**Computed formation energy and volume per atom for crystals that contain cobalt**

Calculated with LDA in Quantum ESPRESSO 7.5, the formation energy and volume per atom of 17 crystals that contain cobalt are summarized in the following table.

\begin{tabular}{lrrr}
\hline
crystal & structure & formation energy (eV/atom) & volume per atom (Å³) \\
\hline
ZrHfCo4 & F-43m & -0.414 & 12.60 \\
CoWGe & P3\_112 & 0.086 & 13.01 \\
ZrCo6Si4Ge2 & P3m1 & -0.615 & 11.75 \\
Co2RuSi3 & P4/mmm & -0.573 & 10.83 \\
CoNi2Pd3 & C2/m & 0.095 & 12.39 \\
InCoCuAu & F-43m & 0.067 & 13.96 \\
Co2Ni2Cu & R3m & 0.041 & 10.18 \\
ZrHfCo4Si4 & Cmmm & -0.884 & 12.73 \\
Al3CoIr2 & P-3m1 & -0.840 & 12.48 \\
Co4Cu & Immm & 0.084 & 10.18 \\
TaAlCoIr & P4mm & -0.610 & 13.20 \\
Ca2FeCoO6 & Fm-3m & -2.242 & 9.81 \\
TaCo3CuW & R3m & -0.041 & 11.80 \\
Al3Co2Ir & P-3m1 & -0.741 & 11.74 \\
Co2RuSi6 & P-3m1 & -0.507 & 12.95 \\
InCoNiCu & F-43m & 0.134 & 12.26 \\
Fe2CoCu & Pmmm & 0.106 & 10.47 \\
\hline
\end{tabular}

Among the crystals listed, the largest volume per atom is found for InCoCuAu, at 13.96 Å³, while Ca2FeCoO6 has the smallest, at 9.81 Å³. Within this set, the volume per atom shows no evident dependence on the formation energy.